We begin with a table of 9 point defects in crystals that contain arsenic, giving the distance to the site's neighbours and maximum gap near the Fermi level of each as calculated with PBEsol in the program Quantum ESPRESSO.

```
crystal,crystal structure,defect,mean distance to neighbours (Å),max. gap near the Fermi level (eV)
NaAsF6,R-3,"Li-doped, cell of 32 atoms",2.16,4.996
YAsO4,I4_1/a,"Hf-doped, cell of 24 atoms",2.22,1.777
AlGa2As2P,Pm,"Be-doped, cell of 24 atoms",2.25,1.087
Al4As3P,R3m,"Se-doped, cell of 32 atoms",2.55,0.929
AlGaAsP,Pmm2,25% Zn,2.38,0.854
Al2AsP,R3m,"14.3% Ge, −1.2% biaxial strain in the (0001) plane",2.43,0.849
CoAsS,P2_13,"Sb-doped, cell of 24 atoms",2.43,0.780
AlInAsP,Pmm2,"Ga-doped, cell of 24 atoms",2.40,0.626
Al3Sb2As,P3m1,12.5% Ge,2.46,0.435
```

As a general tendency, where the distance to the site's neighbours is larger, the maximum gap near the Fermi level is smaller. This does not hold for every pair. Although the distance to the site's neighbours of Se-doped Al4As3P (2.55 Å) is larger than that of Ga-doped AlInAsP (2.40 Å), the maximum gap near the Fermi level of Se-doped Al4As3P is larger: 0.929 eV against 0.626 eV.

Splitting the table, the mean maximum gap near the Fermi level is 0.797 eV for the 6 crystals that contain aluminium and 2.518 eV for the remaining ones. At one end of the range of maximum gaps near the Fermi level stands Li-doped NaAsF6, with 4.996 eV. At the other end is Al3Sb2As with 12.5% Ge, with 0.435 eV.